Consider the 11 crystals that contain palladium in the table below, whose maximum atomic spin moment, density of states near the Fermi level and degree of spin polarisation near the Fermi level have been obtained from PBEsol calculations run in GPAW. The mean atomic mass in the table is not a result of the calculations but follows directly from the formula.

```
crystal     structure  max. spin moment of an atom (μB)  DOS within 0.2 eV of the Fermi level (states/eV per atom)  degree of spin polarisation (%)  mean atomic mass (u)
Ni3Pd            Pmmn                              0.74                                                      1.913                            82.62                    71
Ni2PdPt2         Imm2                              0.83                                                      1.582                            51.92                   123
MnNi3PdPt3       P4mm                              3.06                                                      1.307                             4.85                   115
MnPd5            Cmmm                              3.71                                                      1.182                            15.08                    98
Co6Pd            C2/m                              1.74                                                      1.041                            72.22                    66
Fe2PdRu          Pmmm                              2.17                                                      1.038                             7.20                    80
Fe6CoNi2Pd       P4mm                              2.74                                                      0.941                            42.30                    62
CoPd             P3m1                              1.96                                                      0.917                            66.08                    83
Co2Pd          I4/mmm                              1.76                                                      0.850                            59.96                    75
Co2Pd       CdI2 type                              1.80                                                      0.841                            58.85                    75
FeNi2Pd          Pmm2                              3.00                                                      0.762                            61.64                    70
```

Of all the crystals in the table, Ni3Pd has the highest degree of spin polarisation near the Fermi level, 82.62 %, and MnNi3PdPt3 the lowest, 4.85 %. The maximum atomic spin moment and the degree of spin polarisation near the Fermi level tend to move in opposite directions: where the maximum atomic spin moment is larger, the degree of spin polarisation near the Fermi level is usually lower. A case that runs against it is CoPd, whose maximum atomic spin moment of 1.96 μB exceeds the 0.83 μB of Ni2PdPt2, while its degree of spin polarisation near the Fermi level of 66.08 % is higher than the value for Ni2PdPt2, 51.92 %.